**Calculated ionisation energy, minimum direct gap and electron affinity of films that contain silicon**

Below are the ionisation energy, minimum direct gap and electron affinity of 11 films that contain silicon. All values come from LDA calculations run in SIESTA. These results rest on structures relaxed earlier with r2SCAN.

| crystal | crystal structure | film | ionisation energy (eV) | minimum direct gap (eV) | electron affinity (eV) |
|---|---|---|---|---|---|
| SnSiO4(110) | C222_1 | 10.2 Å | 8.6 | 2.661 | 6.15 |
| SiO2(100) | rutile | 4.2 Å | 9.1 | 4.681 | 4.44 |
| CuSiAsS(11-20) | R3m | 3.8 Å | 5.5 | 1.353 | 4.21 |
| Si5Sn(010) | Imm2 | 11.9 Å, H-capped | 4.3 | 0.554 | 3.80 |
| SiC(100) | C2/m | 10.0 Å | 4.5 | 1.263 | 3.67 |
| Si3Sn(001) | Cmcm | 8.0 Å, H-capped | 4.8 | 1.113 | 3.66 |
| ZnSiN2(100) | Pna2_1 | 13.1 Å | 5.6 | 2.231 | 3.41 |
| SiGe(11-20) | wurtzite | 9.9 Å, H-capped | 4.7 | 1.814 | 3.34 |
| CaLi2SiO4(100) | I-42m | 5.0 Å | 6.7 | 3.441 | 3.31 |
| Zn2SiO4(010) | Pbam | 4.7 Å | 5.2 | 1.958 | 3.25 |
| NaLiSiH6(110) | F-43m | 5.0 Å | 4.9 | 2.127 | 2.86 |

With some exceptions, the crystals whose ionisation energy is higher also show a larger minimum direct gap. The trend does not hold for CuSiAsS(11-20) and NaLiSiH6(110). Although CuSiAsS(11-20) has the higher ionisation energy (5.5 eV against 4.9 eV), its minimum direct gap is smaller: 1.353 eV against 2.127 eV. Taking the 4 crystals that contain oxygen separately, their mean minimum direct gap is 3.185 eV, and that of the others 1.494 eV. Among these crystals, SiO2(100) has the largest minimum direct gap (4.681 eV) and Si5Sn(010) the smallest (0.554 eV).